## Reading a table of distance to the site's neighbours, change in volume per atom and substitution energy for point defects in crystals that contain chlorine

Each row of the table is one of 12 point defects in crystals that contain chlorine, and the columns give the distance to the site's neighbours, change in volume per atom and substitution energy. These values were obtained by calculation with PET-OMat-S in UPET 0.3.1.

| crystal | crystal structure | defect | mean distance to neighbours (Å) | change in volume (%) | substitution energy (eV) |
|---|---|---|---|---|---|
| Li3ClO | Pm-3m | Te-doped, cell of 40 atoms | 2.78 | 4.1 | 3.4 |
| Y2PCl3 | P4/mmm | Te-doped, cell of 24 atoms | 3.01 | 3.2 | −0.8 |
| Ag2BrCl | Imma | Pb-doped, cell of 32 atoms | 2.97 | 2.8 | −0.5 |
| Rb2TiCl6 | Fm-3m | Sb-doped, cell of 36 atoms | 2.55 | 2.1 | 4.3 |
| Zr2Ge2PCl | P4mm | Sn-doped, cell of 24 atoms | 2.83 | 2.0 | 0.8 |
| Mg4AsCl5 | P-62m | Br-doped, cell of 30 atoms | 2.64 | 1.5 | 0.7 |
| Li2BrCl | Imma | S-doped, cell of 32 atoms | 2.47 | 1.1 | 2.2 |
| CaClF | P6_3/mmc | Sc-doped, cell of 24 atoms | 2.11 | 1.0 | 1.8 |
| RbCl | R-3m | Se-doped, +1% biaxial strain in the (111) plane, cell of 32 atoms | 3.51 | 1.0 | 3.2 |
| ScCu2N2Cl | P-6m2 | Zr-doped, cell of 24 atoms | 2.26 | 0.8 | −0.6 |
| Sr2NCl | R-3m | In-doped, cell of 28 atoms | 2.30 | −0.8 | 1.9 |
| K3I2Cl | P-3m1 | S-doped, cell of 24 atoms | 3.29 | −1.8 | 2.2 |

Knowing the distance to the site's neighbours of a crystal in this table tells you little about its change in volume per atom. For change in volume per atom, the table runs from −1.8 % for S-doped K3I2Cl up to 4.1 % for Te-doped Li3ClO.

The defects here are neutral, and their energies are for atoms exchanged with the pure elements.